**Comparing effective hole mass and minimum direct gap across crystals that contain zinc**

I calculated the effective hole mass and minimum direct gap of 6 crystals that contain zinc with TASK. The program used was VASP. The results are collected in the table. The structures used here come from an earlier relaxation with HSE06. The calculations did not produce the mean atomic mass. It was worked out from the formula. Calculations of this kind do not show whether all of these crystals can be made. Some of them exist only on paper.

| crystal | hole mass (mₑ) | minimum direct gap (eV) | mean atomic mass (u) |
|---|---|---|---|
| MgZnSe2 (R3m) | 0.50 | 3.26 | 62 |
| ZnAlAsSe (R3m) | 0.33 | 2.89 | 62 |
| ZnAlNO (Pmc2_1) | 1.00 | 3.79 | 31 |
| ZnTe (P6_422) | 0.26 | 1.53 | 96 |
| MgZn2P2 (P-3m1) | 0.36 | 2.20 | 43 |
| ZnCdSi2As4 (I-4) | 0.25 | 1.96 | 67 |

Most crystals with a larger minimum direct gap also show a larger effective hole mass. This does not have to hold for every pair. The trend does not hold for ZnAlAsSe and MgZn2P2. ZnAlAsSe has a minimum direct gap of 2.89 eV, while MgZn2P2 has 2.20 eV. However, ZnAlAsSe has an effective hole mass of 0.33 mₑ, which is smaller than the 0.36 mₑ of MgZn2P2. Among these crystals, the minimum direct gap is largest for ZnAlNO, with 3.79 eV. It is smallest for ZnTe, with 1.53 eV.